# Mean nearest-neighbour distance, net spin moment per atom and formation energy of crystals that contain barium

This table gives calculated mean nearest-neighbour distance, net spin moment per atom and formation energy for 15 crystals that contain barium. The calculations used PBEsol and were run in VASP. The mean atomic mass is set by the formula alone, not by the calculations.

```
crystal,structure,mean nearest-neighbour distance (Å),net moment per atom (μB),formation energy (eV/atom),mean atomic mass (u)
BaSrHfVO6,F-43m,2.1218,0.100,-3.151,55.0
BaCaVO4,I4mm,2.0991,0.118,-2.816,41.8
BaNiF4,Cmc2_1,2.0806,0.333,-2.795,45.3
Ba2CuB6O12,R-3,1.5215,0.048,-2.454,28.3
Ba2CuWO6,I4/m,2.1011,0.086,-2.355,61.8
BaMnO3,P6_3/mmc,2.0890,0.597,-2.348,48.1
BaSrMn2O6,P-6m2,2.0737,0.599,-2.327,43.1
BaSrCrO3,Imm2,2.1732,0.488,-2.323,54.2
BaEuSn2O6,P4/mmm,2.2210,0.680,-2.292,62.3
Ba2Zr2Ni3O8,I4/mmm,2.0934,0.024,-1.933,50.7
BaMgIrO4,I4mm,2.0432,0.123,-1.667,59.7
BaCo2P2,I4/mmm,2.4096,0.133,-0.893,63.4
BaCoPtAs2,I-4m2,2.6190,0.233,-0.628,108.2
BaCrSb2,I4/mmm,2.9859,0.000,-0.392,108.2
BaEuAl6Ru4,P6/mmm,2.6646,0.619,-0.336,71.3
```

There is a clear tendency here. Where the formation energy is higher, the mean atomic mass is usually higher too. BaSrMn2O6 and BaSrHfVO6 run the other way. The formation energy of BaSrMn2O6, at -2.327 eV/atom, is higher than the -3.151 eV/atom of BaSrHfVO6, yet the mean atomic mass of BaSrMn2O6 is lower, at 43.1 u against 55.0 u.